The following table gathers calculated values of the shear modulus and volume per atom for 13 crystals of three elements. All of them come from PET-MAD-S 1.6 calculations carried out in UPET 0.3.1.

```
crystal   structure  shear modulus (GPa)  volume per atom (Å³)
Hg5SeS4         R3m                 12.4                  26.9
Li2GeSe3         Cc                 13.4                  23.8
CaPbF4       P2_1/m                 22.2                  14.3
Al3SbP2        P3m1                 36.5                  23.3
NbVN2          P3m1                 38.0                  11.8
GaAlP2       Pmc2_1                 48.5                  20.4
TaAl6Cu      P4/mmm                 53.8                  15.1
Nb2WMo         Cmm2                 64.4                  17.0
Nb6AlAs        Pm-3                 64.4                  17.3
Si6GeC3         R3m                 82.0                  13.9
TiTa2Si6       C222                133.6                  14.1
Sc7InN8        Cmmm                151.4                  11.4
TaMoN2         Pnnm                175.4                  10.4
```

The volume per atom and the shear modulus broadly run against each other: where the volume per atom is larger, the shear modulus is usually lower. A counterexample is provided by Nb2WMo and NbVN2. With a volume per atom of 17.0 Å³, Nb2WMo lies above NbVN2 at 11.8 Å³, but its shear modulus, at 64.4 GPa, is higher than the 38.0 GPa found for NbVN2. Compare CaPbF4 and TiTa2Si6: the volume per atom is 14.3 Å³ and 14.1 Å³, nearly identical, whereas the shear modulus is 22.2 GPa and 133.6 GPa. A useful split is between the 3 crystals that contain nitrogen and the others. The mean volume per atom is 11.2 Å³ for the former and 18.6 Å³ for the latter. The volume per atom is largest for Hg5SeS4 (26.9 Å³) and smallest for TaMoN2 (10.4 Å³).